Table: mean nearest-neighbour distance and surface energy for films with (010) faces

The following table gives the mean nearest-neighbour distance and surface energy of 10 films with (010) faces. Every value in it was calculated with SevenNet-l3i5 in SevenNet.

| crystal | crystal structure | film | mean nearest-neighbour distance (Å) | surface energy (J/m²) |
|---|---|---|---|---|
| Mg2Cd3Te4Se(010) | Cm | 4.6 Å | 2.685 | 0.20 |
| Na3PN2O6(010) | Imm2 | 5.2 Å | 1.614 | 0.26 |
| CaF2(010) | Pnma | 5.3 Å | 2.220 | 0.51 |
| TiNbO4(010) | Cmmm | 6.8 Å | 1.914 | 0.53 |
| PdPtSi2(010) | P2_1/m | 5.3 Å | 2.431 | 1.27 |
| ZrTaMo(010) | Cmmm | 13.9 Å | 2.699 | 1.33 |
| TiO2(010) | P2_1/c | 7.3 Å | 1.845 | 1.47 |
| CrFeAs2(010) | Pmc2_1 | 12.1 Å | 2.330 | 1.75 |
| HfTaSi(010) | Ima2 | 6.3 Å | 2.569 | 2.39 |
| Ta3CN2(010) | Amm2 | 13.7 Å | 2.072 | 2.47 |

A plot of mean nearest-neighbour distance against surface energy for these crystals would show no clear trend. The mean nearest-neighbour distance ranges from 1.614 Å for Na3PN2O6(010) up to 2.699 Å for ZrTaMo(010).